Below are PBEsol results for 6 crystals of three elements. The calculations were run in the unnamed code and give the volume per atom and basal-plane phonon-limited resistivity at 300 K of each crystal.

```
crystal   structure  volume per atom (Å³)  basal-plane phonon-limited resistivity at 300 K (μΩ cm)
TiTaCo6       P-6m2                11.306                                                       20
Hf2CN         P-6m2                11.865                                                       30
TiTaAl6      P4/mmm                15.576                                                       15
ZrTaC2       P4/mmm                11.726                                                       18
Zr2HfN3       P-3m1                11.666                                                       12
Al4Ni5Cu     P4/mmm                11.521                                                        6
```

The volume per atom of TiTaAl6 is the largest in this set, at 15.576 Å³. At the other end, TiTaCo6 has a volume per atom of 11.306 Å³. Volume per atom and basal-plane phonon-limited resistivity at 300 K show no clear relation in this table. Hf2CN and ZrTaC2 are almost equal in volume per atom. They are far apart in basal-plane phonon-limited resistivity at 300 K: 30 μΩ cm against 18 μΩ cm. Their values of volume per atom are 11.865 Å³ and 11.726 Å³.